### The distance to the site's neighbours, change in volume per atom and substitution energy of gold-doped crystals from calculation

The table below lists the distance to the site's neighbours, change in volume per atom and substitution energy of 18 gold-doped crystals, all calculated with PET-OMat-S in UPET.

```
crystal,crystal structure,defect,mean distance to neighbours (Å),change in volume (%),substitution energy (eV)
CoSi2,R-3m,"Au-doped, −1% biaxial strain in the (111) plane, cell of 24 atoms",2.5002,3.096,1.9
Ni,fcc,"Au-doped, cell of 27 atoms",2.5550,2.692,0.6
Ta2Si,I4/mcm,"Au-doped, cell of 24 atoms",2.6956,1.937,2.2
In2Ni,I4/mcm,"Au-doped, cell of 24 atoms",2.8508,1.702,0.1
ZnCd2SeS2,P3m1,"Au-doped, cell of 24 atoms",2.5859,0.789,2.0
Al2CuPt,P4mm,"Au-doped, cell of 32 atoms",2.7712,0.707,1.1
NaPd3,I4/mmm,"Au-doped, cell of 32 atoms",2.8641,0.633,-0.4
Pd,fcc,"Au-doped, cell of 27 atoms",2.8061,0.623,-0.1
TiPd2,I4/mmm,"Au-doped, cell of 27 atoms",2.9381,0.547,0.0
Zn2CdTe3,P3m1,"Au-doped, cell of 24 atoms",2.7498,0.404,1.1
In2O3,R-3c,"Au-doped, cell of 30 atoms",2.2430,0.344,5.3
Ti,hcp,"Au-doped, cell of 36 atoms",2.9178,0.022,-0.8
MgAlAg2,Heusler,"Au-doped, cell of 32 atoms",2.7936,-0.083,-0.7
ZrCd2,cubic Laves,"Au-doped, cell of 24 atoms",2.8194,-0.690,-0.5
CdSiP2,I-42d,"Au-doped, cell of 40 atoms",2.4717,-0.747,0.5
Th8Cd3Cu,P422,"Au-doped, cell of 24 atoms",2.8509,-0.824,-1.2
VInCd2As4,I-4,"Au-doped, cell of 32 atoms",2.5839,-1.004,0.7
Mg6InAg,P4/mmm,"Au-doped, cell of 32 atoms",3.0948,-1.563,-0.8
```

The distance to the site's neighbours is largest for Au-doped Mg6InAg (3.0948 Å) and smallest for Au-doped In2O3 (2.2430 Å). A larger distance to the site's neighbours and a lower substitution energy tend to go together in these crystals, even if not every crystal fits the pattern. Au-doped Ta2Si and Au-doped CdSiP2 are an example that does not fit. Although the distance to the site's neighbours of Au-doped Ta2Si is larger (2.6956 Å, versus 2.4717 Å for Au-doped CdSiP2), its substitution energy is higher (2.2 eV, versus 0.5 eV). The 3 crystals that contain silicon have a mean distance to the site's neighbours of 2.5558 Å, while the rest average 2.7616 Å.

Each defect here is neutral, and its energy is counted for atoms exchanged with the pure elements.